## Computed electron affinity, ionisation energy and minimum direct gap across films that contain antimony

For 9 films that contain antimony, the table gives the electron affinity, ionisation energy and minimum direct gap. These are calculated values, obtained with HSE06 in VASP. Be aware that the structures were not relaxed with the same method. The relaxation was done earlier with PBEsol.

```
crystal          crystal structure    film  electron affinity (eV)  ionisation energy (eV)  minimum direct gap (eV)
Sb2O3(001)                    Pccn  10.8 Å                     3.1                     6.0                      3.1
AlGaSbAs(11-20)               P3m1   4.2 Å                     3.6                     5.8                      2.3
AlIn2Sb2P(010)                  Cm   8.8 Å                     3.7                     5.4                      1.8
B3BiSbAs(11-20)               P3m1   3.7 Å                     3.6                     5.4                      2.0
Al6Sb3As2P(010)                 Cm  18.7 Å                     4.2                     5.2                      1.6
GaInSb2(11-20)                P3m1   8.9 Å                     3.6                     5.1                      1.7
Sb4Te3Se3(110)                 P-1  14.0 Å                     4.4                     5.1                      0.8
Ga3Sb2As(100)                I-4m2   8.4 Å                     3.8                     4.9                      1.1
Ca4Sb2Se(11-20)              P-6m2   5.0 Å                     2.2                     3.4                      1.3
```

Crystals with a larger minimum direct gap tend to have a higher ionisation energy as well, though the trend has exceptions. A case that breaks the pattern is Ca4Sb2Se(11-20). Its minimum direct gap of 1.3 eV is larger than the 0.8 eV of Sb4Te3Se3(110), and yet its ionisation energy, at 3.4 eV, is lower than the 5.1 eV of Sb4Te3Se3(110). At 6.0 eV, Sb2O3(001) tops the table in ionisation energy, while Ca4Sb2Se(11-20) sits at the bottom with 3.4 eV.